The table lists the transverse speed of sound and elastic constant C12 of 6 crystals that contain caesium, calculated with PBE+D3(BJ) in VASP 6.6.1.

```
crystal,structure,transverse speed of sound (km/s),C12 (GPa)
Cs2NaGaF6,Fm-3m,2.04,30.4
CsCl,CsCl type,1.58,7.8
Cs2GaTlF6,Fm-3m,1.57,21.4
CsH,CsCl type,1.57,-1.2
CsBr,CsCl type,1.41,7.2
CsI,CsCl type,1.29,6.1
```

Ranked by elastic constant C12, the crystals largely follow the same ranking in transverse speed of sound, but the match is not exact. The tendency does not hold for CsBr and CsH. Although CsBr has a higher elastic constant C12 (7.2 GPa against −1.2 GPa), its transverse speed of sound is lower (1.41 km/s against 1.57 km/s). Replacing one element by the next heavier one in its group lowers the transverse speed of sound at every step: CsCl 1.58 km/s, CsBr 1.41 km/s, CsI 1.29 km/s.